## How hydrogen interstitials compare in maximum shift of a host atom and defect formation energy

Here are 9 hydrogen interstitials, each with its maximum shift of a host atom and defect formation energy. The numbers come from calculations with SevenNet-0+D3(BJ), run in SevenNet.

```
crystal     crystal structure                                                                     defect  max. shift of a host atom (Å)  defect formation energy (eV)
GeSn3Se6S2              P-3m1                                           H interstitial, cell of 37 atoms                           0.51                           0.0
CaH2                     Pnma                                           H interstitial, cell of 25 atoms                           0.11                           1.9
Mo4SeS7                  P3m1                                           H interstitial, cell of 49 atoms                           0.11                           0.9
NaLiNb2O6                  R3                                           H interstitial, cell of 41 atoms                           0.26                          -0.3
Si5GeN8                   I-4                                           H interstitial, cell of 29 atoms                           0.11                           0.7
BiSCl                    Pnma                                           H interstitial, cell of 25 atoms                           0.39                           0.2
SnSeS                  P6_3mc                                           H interstitial, cell of 25 atoms                           0.47                           0.1
HfSi4GeN8                 I-4                                           H interstitial, cell of 29 atoms                           0.16                           0.2
GeS2                     Ibam  H interstitial, −2.4% biaxial strain in the (001) plane, cell of 37 atoms                           0.28                           0.0
```

Look down the table, and a pattern appears. A higher defect formation energy generally goes with a smaller maximum shift of a host atom. The H interstitial in SnSeS and the H interstitial in NaLiNb2O6 go against this tendency. The H interstitial in SnSeS has the higher defect formation energy, 0.1 eV against -0.3 eV. Yet its maximum shift of a host atom is larger, 0.47 Å against 0.26 Å. The 5 crystals that contain sulfur have a mean maximum shift of a host atom of 0.35 Å. The others average 0.16 Å. Each defect is neutral. Its energy counts atoms as exchanged with the pure elements.